The numbers below are calculated, not measured. They give mean nearest-neighbour distance and density for 17 crystals that contain manganese, from PBEsol runs in VASP. The mean atomic mass column comes straight from the formula, not from the calculations.

| crystal | structure | mean nearest-neighbour distance (Å) | density (g/cm³) | mean atomic mass (u) |
|---|---|---|---|---|
| ScMnCoMo | P4mm | 2.56 | 7.64 | 64 |
| Mn6CoMo | P-6m2 | 2.43 | 9.18 | 61 |
| MnCoN | Pnma | 1.97 | 8.10 | 43 |
| MnO2 | Pnma | 1.88 | 4.89 | 29 |
| Mn2CoO3 | Immm | 2.12 | 6.19 | 36 |
| MnAu4 | I4/m | 2.81 | 17.11 | 169 |
| V2MnCuS7 | C2 | 2.22 | 3.46 | 40 |
| BaMn3O4 | Cmmm | 2.03 | 5.22 | 46 |
| MnCdTe2 | I-42d | 2.72 | 5.45 | 106 |
| Mn2CrO4 | C2/c | 1.93 | 5.11 | 32 |
| MnFe2Ni5Pd4 | P4mm | 2.53 | 9.99 | 74 |
| MnCrAs2 | Pmc2_1 | 2.36 | 7.72 | 64 |
| MnNi2Si | Pm-3m | 2.38 | 7.38 | 50 |
| MgMnO2 | C2/m | 2.12 | 4.64 | 28 |
| Mn3Se2S | C2/m | 2.55 | 5.56 | 59 |
| MnFeCo3Ni3 | P-4m2 | 2.44 | 9.09 | 58 |
| MnFe2Co5Pd4 | Pmm2 | 2.51 | 10.03 | 74 |

If you sort by mean nearest-neighbour distance, the mean atomic mass mostly rises along with it. A larger mean nearest-neighbour distance tends to mean a higher mean atomic mass. MnFeCo3Ni3 and MnCrAs2 go against this. MnFeCo3Ni3 has the larger mean nearest-neighbour distance of the two (2.44 Å against 2.36 Å), but its mean atomic mass is lower: 58 u against 64 u. The largest mean nearest-neighbour distance in the table belongs to MnAu4 (2.81 Å). The smallest belongs to MnO2 (1.88 Å).